This data set holds 10 films with (100) faces with their work function and mean nearest-neighbour distance, all calculated with PBE using Quantum ESPRESSO.

\begin{tabular}{lrrrr}
\hline
crystal & crystal structure & film & work function (eV) & mean nearest-neighbour distance (Å) \\
\hline
NbMo(100) & Cmmm & 6.5 Å & 3.766 & 2.65 \\
VNi4Mo(100) & C2/m & 8.4 Å & 4.919 & 2.50 \\
TaCrO4(100) & Cmmm & 9.8 Å & 4.919 & 1.92 \\
Hf4ZnSi(100) & I422 & 6.6 Å & 3.137 & 2.71 \\
TiTaSi3Ge(100) & C2 & 6.4 Å & 4.248 & 2.56 \\
Al2CuAg(100) & Imm2 & 5.8 Å & 4.088 & 2.53 \\
NiPdGe(100) & P4/nmm & 7.3 Å & 4.572 & 2.41 \\
Ti2CoNiSi2(100) & Pmn2\_1 & 3.7 Å & 4.534 & 2.33 \\
LaPd2Si2(100) & I4/mmm & 4.3 Å & 3.942 & 2.53 \\
Hf3NbN4(100) & C2/m & 15.5 Å & 4.069 & 2.18 \\
\hline
\end{tabular}

A larger mean nearest-neighbour distance tended to go with a smaller work function in this table. VNi4Mo(100) and Hf3NbN4(100) did not fit this. The mean nearest-neighbour distance of VNi4Mo(100) was larger (2.50 Å against 2.18 Å), but its work function, 4.919 eV, was larger than the 4.069 eV of Hf3NbN4(100). At the two ends of the range of mean nearest-neighbour distance stood Hf4ZnSi(100) with 2.71 Å and TaCrO4(100) with 1.92 Å.